Here we consider 15 films that contain manganese and report their surface energy, net spin moment per atom and work function, which were calculated at the PBEsol level with VASP 6.6.1.

| crystal | crystal structure | film | surface energy (J/m²) | net moment per atom (μB) | work function (eV) |
|---|---|---|---|---|---|
| Mn2ZnO6(11-20) | P-31m | 9.6 Å | 0.9 | 0.44 | 6.48 |
| MnNi3(111) | Cu3Au type | 4.0 Å | 2.3 | 1.38 | 4.88 |
| MnSe(10-10) | NiAs type | 6.5 Å | 0.6 | 2.01 | 4.76 |
| MnAl(101) | P4/mmm | 6.4 Å | 2.0 | 1.29 | 4.68 |
| MnGa(110) | P4/mmm | 11.3 Å | 1.7 | 1.31 | 4.62 |
| Mn2ZnNi(110) | P4/mmm | 6.1 Å | 1.8 | 2.00 | 4.60 |
| MnSb(10-10) | NiAs type | 13.8 Å | 1.0 | 1.55 | 4.59 |
| NbMn(010) | Cmmm | 13.4 Å | 2.2 | 0.36 | 4.48 |
| LiMnPd2(110) | Heusler | 4.3 Å | 1.4 | 1.16 | 4.22 |
| Mn2CrSe3(100) | Immm | 7.4 Å | 0.8 | 2.17 | 4.21 |
| Mn2As(100) | P4/nmm | 7.1 Å | 1.6 | 1.74 | 4.15 |
| MgMnMo2N4(11-20) | P-3m1 | 5.7 Å | 2.9 | 0.32 | 4.14 |
| Mn2Fe3(001) | C2/m | 13.3 Å | 3.0 | 1.89 | 4.08 |
| YMnSi(100) | P4/nmm | 7.7 Å | 1.8 | 0.60 | 3.47 |
| Na2MnN2(11-20) | P-3m1 | 4.5 Å | 0.2 | 0.18 | 2.07 |

For these crystals, the net spin moment per atom and the work function appear to vary independently of one another. The largest net spin moment per atom in the table belongs to Mn2CrSe3(100) (2.17 μB), and the smallest to Na2MnN2(11-20) (0.18 μB).